Calculated basal-plane phonon-limited resistivity at 300 K, mean nearest-neighbour distance, basal-plane Drude plasma energy and product of resistivity and mean free path of crystals of space group R-3m that contain tungsten

The table below lists the basal-plane phonon-limited resistivity at 300 K, mean nearest-neighbour distance, basal-plane Drude plasma energy and product of resistivity and mean free path of 8 crystals of space group R-3m that contain tungsten, calculated with PBEsol in the unnamed plane-wave code.

| crystal | basal-plane phonon-limited resistivity at 300 K (μΩ cm) | mean nearest-neighbour distance (Å) | basal-plane Drude plasma energy (eV) | resistivity × mean free path (×10⁻¹⁶ Ω m²) |
|---|---|---|---|---|
| Nb2W3 | 5 | 2.74 | 7.0 | 8.3 |
| WB2 | 14 | 1.93 | 6.1 | 8.2 |
| W3Mo2 | 5 | 2.72 | 7.9 | 7.3 |
| TiW4 | 5 | 2.70 | 5.9 | 11.3 |
| Ta2W3 | 5 | 2.74 | 6.4 | 10.8 |
| Re2W3 | 14 | 2.68 | 8.1 | 6.0 |
| W4Mo | 5 | 2.73 | 7.8 | 7.7 |
| NbW4 | 4 | 2.74 | 7.2 | 8.9 |

The product of resistivity and mean free path ranges from 6.0 ×10⁻¹⁶ Ω m² for Re2W3 to 11.3 ×10⁻¹⁶ Ω m² for TiW4. For most pairs of crystals in the table, the one with the larger product of resistivity and mean free path has the lower basal-plane Drude plasma energy. NbW4 and WB2 go against this tendency. NbW4 has the larger product of resistivity and mean free path of the two (8.9 ×10⁻¹⁶ Ω m² against 8.2 ×10⁻¹⁶ Ω m²). Yet its basal-plane Drude plasma energy is higher: 7.2 eV against 6.1 eV.